## A comparison of band gaps in crystals of two elements

Listed below are the band gaps of 12 crystals of two elements, as obtained from calculations at the PBE0@PBE level with GPAW. Structural relaxation was carried out beforehand with a different method, PBE. The mean atomic mass requires no calculation of the kind reported here, since it is fixed by the chemical formula.

```
crystal             band gap (eV)  mean atomic mass (u)
BN (wurtzite)                 7.3                 12.41
Si5Ge (Imm2)                  1.8                 35.51
AlSb (zinc blende)            2.4                 74.37
SiGe (wurtzite)               1.6                 50.36
K3P (P6_3/mmc)                1.4                 37.07
LaCl3 (P6_3/m)                7.3                 61.31
AlAs (zinc blende)            2.8                 50.95
GeF2 (Pnma)                   5.8                 36.88
PbSe (rock salt)              1.4                143.09
SiC7 (Amm2)                   3.4                 14.02
HfO2 (Pca2_1)                 7.0                 70.16
WO3 (R-3c)                    2.7                 57.96
```

Taken across the table, mean atomic mass and band gap vary without any evident pattern between them. Although K3P and GeF2 are close in mean atomic mass, at 37.07 u and 36.88 u, their band gap differs markedly, being 1.4 eV and 5.8 eV respectively.